The table lists volume per atom, formation energy and density for 10 crystals that contain sodium, calculated with revTPSS in VASP.

```
crystal     structure  volume per atom (Å³)  formation energy (eV/atom)  density (g/cm³)
Na3P        ReO3 type                 41.91                       -0.24              1.0
NaMgSb         P4/nmm                 27.43                       -0.55              3.4
NaSbSe2          Pmmn                 25.55                       -0.68              4.9
NaLiSb2Se4       Pmm2                 24.29                       -0.67              5.0
Na3AsS4         I-43m                 21.94                       -0.82              2.6
Na2HCl           R-3m                 18.59                       -1.03              1.8
Na2SnPbO4       P-6m2                 16.06                       -1.36              5.6
Na2CdSe2O6       R-3m                 14.90                       -1.17              4.2
KNaNbBiO6       F-43m                 13.82                       -1.71              5.5
NaHF2            R-3m                 12.10                       -2.15              2.1
```

At the top in formation energy stands Na3P with -0.24 eV/atom, at the bottom NaHF2 with -2.15 eV/atom. As a rule, where the formation energy is higher, the volume per atom is larger too. Not every pair follows the rule. The formation energy of NaLiSb2Se4 is higher than that of NaSbSe2, -0.67 eV/atom against -0.68 eV/atom, yet its volume per atom, 24.29 Å³, is smaller than that of NaSbSe2, 25.55 Å³. Splitting the table gives a mean formation energy of -0.63 eV/atom for the 3 crystals that contain antimony and -1.21 eV/atom for the rest.